The table lists the ionisation energy, electron affinity and mean nearest-neighbour distance of 12 films with (100) faces that contain oxygen, calculated with PBE in CP2K 2026.2.

```
crystal            crystal structure                     film  ionisation energy (eV)  electron affinity (eV)  mean nearest-neighbour distance (Å)
SnO2(100)                        I-4                   10.0 Å                   7.870                     6.0                               1.9765
ScTaO4(100)                     Cmmm                    6.7 Å                   7.032                     5.5                               1.8893
AlIn2Cu3SeO5(100)                  –  14 Å, Se at the surface                   4.963                     4.9                               1.9643
NbGaO4(100)                     Cmmm                    6.5 Å                   7.566                     5.9                               1.8636
HfO2(100)                   P4_2/nmc                   16.0 Å                   5.714                     1.9                               2.0353
AlGaO3(100)                        –  12 Å, Al at the surface                   6.883                     3.9                               1.8626
TiO2(100)                     rutile                    7.0 Å                   7.741                     5.7                               1.8831
ZrO2(100)                          –    8 Å, O at the surface                   7.482                     3.8                               2.0221
SiGeO4(100)                  P-42_1m                    8.7 Å                   8.513                     5.8                               1.7821
RbO(100)                        Immm                   12.5 Å                   1.869                     1.1                               2.1673
TaSi2BiO8(100)                 I-4m2                   10.3 Å                   6.720                     4.2                               1.7372
ScAlGa2O6(100)                     –  12 Å, Sc at the surface                   6.518                     3.3                               1.8756
```

Among these crystals, the electron affinity is largest for SnO2(100) and smallest for RbO(100), at 6.0 eV and 1.1 eV respectively. On the whole, the ionisation energy and the electron affinity rise together: where the ionisation energy is higher, the electron affinity is mostly larger too. One counterexample is ZrO2(100), whose ionisation energy of 7.482 eV is higher than that of AlIn2Cu3SeO5(100) (4.963 eV), although its electron affinity, 3.8 eV, is smaller than the 4.9 eV of AlIn2Cu3SeO5(100). Although their ionisation energy is almost identical, at 7.566 eV for NbGaO4(100) and 7.482 eV for ZrO2(100), the two differ clearly in electron affinity, with 5.9 eV and 3.8 eV.